This table collects calculated outward shift of the neighbours, defect formation energy and maximum shift of a host atom for 6 chromium vacancies in crystals that contain sulfur, obtained with PBEsol in VASP.

| crystal | crystal structure | defect | mean outward shift of neighbours (Å) | defect formation energy (eV) | max. shift of a host atom (Å) |
|---|---|---|---|---|---|
| CrCS | Pmn2_1 | Cr vacancy, cell of 23 atoms | 0.23 | 2.43 | 0.38 |
| CrCuSO | Pm | Cr vacancy (6-fold site), cell of 31 atoms | 0.17 | 1.69 | 0.41 |
| MnCr2S4 | spinel | Cr vacancy, cell of 27 atoms | 0.12 | 3.24 | 0.14 |
| CrAuS2 | R-3m | Cr vacancy, cell of 31 atoms | 0.05 | 3.21 | 0.24 |
| CrCuS2 | R3m | Cr vacancy, cell of 27 atoms | 0.02 | 1.81 | 0.22 |
| Cr2S3 | R-3 | Cr vacancy (site 3 of 3), cell of 29 atoms | -0.01 | 2.98 | 0.11 |

As a tendency, the outward shift of the neighbours increases with the maximum shift of a host atom, so crystals with a larger maximum shift of a host atom mostly show a larger outward shift of the neighbours. An exception is the Cr vacancy in CrCuSO, whose maximum shift of a host atom of 0.41 Å is larger than that of the Cr vacancy in CrCS (0.38 Å), while its outward shift of the neighbours, 0.17 Å, is smaller than that of the Cr vacancy in CrCS, 0.23 Å. Among these crystals, the outward shift of the neighbours is largest for the Cr vacancy in CrCS (0.23 Å) and smallest for the Cr vacancy in Cr2S3 (-0.01 Å). The energies listed are for neutral defects, taking the pure elements as the source and sink of atoms.